Mean nearest-neighbour distances of crystals of space group C2/m

The mean nearest-neighbour distances reported here for 9 crystals of space group C2/m are calculated values. I obtained them with PBE, as implemented in the unnamed plane-wave code, and list them in the table. I obtained the mean atomic mass from the chemical formula alone, not from the calculations.

| crystal | mean atomic mass (u) | mean nearest-neighbour distance (Å) |
|---|---|---|
| ZnSnO3 | 46.4 | 1.98 |
| CoNi2B3 | 34.8 | 1.94 |
| HfTa5N6 | 97.3 | 2.19 |
| NbMo3N4 | 54.6 | 2.18 |
| NaVO2 | 26.5 | 2.13 |
| AlGaO3 | 28.9 | 1.82 |
| CsYCd8 | 112.1 | 3.03 |
| Sc8P3I3 | 59.5 | 2.70 |
| TiVCr4C4 | 35.5 | 1.98 |

In this set, the mean nearest-neighbour distance is largest for CsYCd8 and smallest for AlGaO3, at 3.03 Å and 1.82 Å respectively. Crystals with a higher mean atomic mass tend to have a larger mean nearest-neighbour distance as well, although the trend is not strict. The trend breaks down for CoNi2B3 relative to NaVO2. Its mean atomic mass is higher, at 34.8 u against 26.5 u, but its mean nearest-neighbour distance is smaller, at 1.94 Å against 2.13 Å.